**Computed ionisation energy and band gap across films with (001) faces**

Here we present ionisation energy and band gap for 10 films with (001) faces, all calculated with HSE06@PBE in GPAW. The crystal structures were relaxed beforehand with LDA.

| crystal | crystal structure | film | ionisation energy (eV) | band gap (eV) |
|---|---|---|---|---|
| MgO(001) | rock salt | 6.2 Å | 6.479 | 5.1 |
| Ta2O5(001) | C2/m | 10.3 Å | 7.436 | 3.9 |
| NaF(001) | rock salt | 9.0 Å | 8.648 | 7.8 |
| SiGe(001) | Pmma | 5.5 Å, H-capped | 5.636 | 2.6 |
| HfO2(001) | rutile | 6.4 Å | 7.679 | 5.9 |
| PbS(001) | rock salt | 11.7 Å | 4.561 | 1.5 |
| AlGaInN3(001) | P2_1 | 4.9 Å | 6.598 | 2.5 |
| AlGaO3(001) | C2/m | 16.5 Å | 8.146 | 3.5 |
| MgSiO3(001) | Pnma | 7.1 Å | 8.018 | 5.3 |
| SiO2(001) | P4_12_12 | 6.9 Å | 9.262 | 5.6 |

At the two ends of the ionisation energy range sit SiO2(001), with 9.262 eV, and PbS(001), with 4.561 eV. As a general tendency, the ionisation energy is higher in crystals whose band gap is larger. MgO(001) and AlGaO3(001) go against this trend: MgO(001) has the larger band gap of the two (5.1 eV against 3.5 eV), yet its ionisation energy is lower (6.479 eV against 8.146 eV). On average, the ionisation energy is 7.837 eV for the 6 crystals that contain oxygen and 6.361 eV for the others.